## Formation energy, volume per atom, band gap on the k-point mesh and maximum atomic spin moment in crystals of space group Cmc2_1

This table covers 6 crystals of space group Cmc2_1. Its columns hold the formation energy, volume per atom, band gap on the k-point mesh and maximum atomic spin moment, which we obtain from PBE+U calculations in VASP 6.6.1. Zero stands for any gap under 0.1 eV.

```
crystal    formation energy (eV/atom)  volume per atom (Å³)  gap on the k-point mesh (eV)  max. spin moment of an atom (μB)
SrMn4InO7                       -2.07                  14.5                          0.00                              4.49
BaMn4InO7                       -2.10                  14.6                          0.00                              4.46
BaInCo4O7                       -1.72                  13.5                          0.43                              2.91
Lu3CrO6                         -3.58                  12.5                          1.89                              2.91
ZnCr3NiO8                       -1.83                  10.8                          0.63                              2.28
V5BO9                           -2.54                  13.7                          1.55                              1.94
```

The mean band gap on the k-point mesh comes to 0.14 eV for the 3 crystals that contain indium, against 1.36 eV for the rest. The maximum atomic spin moment and the band gap on the k-point mesh mostly move in opposite directions in this table. Compare Lu3CrO6 and ZnCr3NiO8. The maximum atomic spin moment of Lu3CrO6 is larger, 2.91 μB against 2.28 μB, but its band gap on the k-point mesh is larger: 1.89 eV against 0.63 eV.